We calculated density and volume per atom for 7 crystals that contain silver with PET-MAD-S 1.6+D3(BJ), using UPET. The table gives the results. Unlike the other columns, the mean atomic mass comes from the formula alone.

```
crystal	mean atomic mass (u)	density (g/cm³)	volume per atom (Å³)
AgI (P4/nmm)	117.4	6.20	31.45
AgAuBr2 (P3m1)	116.2	7.21	26.77
Ag2IBr (R3m)	105.6	5.45	32.19
AlAgTe2 (I-42d)	97.5	5.38	30.12
Ga2CuAgTe3Se (Cm)	96.6	5.93	27.04
In2CuAgSe4 (Aem2)	89.6	5.75	25.87
V2AgHO6 (R3)	30.7	4.84	10.53
```

The mean atomic mass and the volume per atom largely follow each other: a higher mean atomic mass usually comes with a larger volume per atom. One exception is AgAuBr2 compared with AlAgTe2: its mean atomic mass is higher (116.2 u against 97.5 u), but its volume per atom is smaller (26.77 Å³ against 30.12 Å³).